### Mean nearest-neighbour distance, band gap and electron affinity of films that contain oxygen

The table below lists the mean nearest-neighbour distance, band gap and electron affinity of 7 films that contain oxygen, as calculated with PBE+U in SIESTA.

```
crystal          crystal structure                    film  mean nearest-neighbour distance (Å)  band gap (eV)  electron affinity (eV)
HfTiO4(100)                  I-4m2                   3.9 Å                                1.921          3.721                   3.391
BiVO4(110)                I4_1/amd                   5.2 Å                                1.831          3.220                   4.333
Zr2Ti2SO7(100)                   –   8 Å, S at the surface                                1.978          3.111                   4.089
Zr2Ti2SeO7(100)                  –  8 Å, Se at the surface                                1.990          2.775                   4.181
ZrTiO4(001)                   P2_1                  10.3 Å                                2.001          2.770                   1.360
TiO2(001)                     Pbcn                   4.9 Å                                1.841          2.498                   4.156
Cu2O(111)                    Pn-3m                   7.5 Å                                1.875          0.805                   4.167
```

Within this set of crystals, the mean nearest-neighbour distance does not depend on the band gap in any evident manner. Looking at the band gap column, HfTiO4(100) stands at the top with 3.721 eV, whereas Cu2O(111), at 0.805 eV, has the smallest band gap of the table.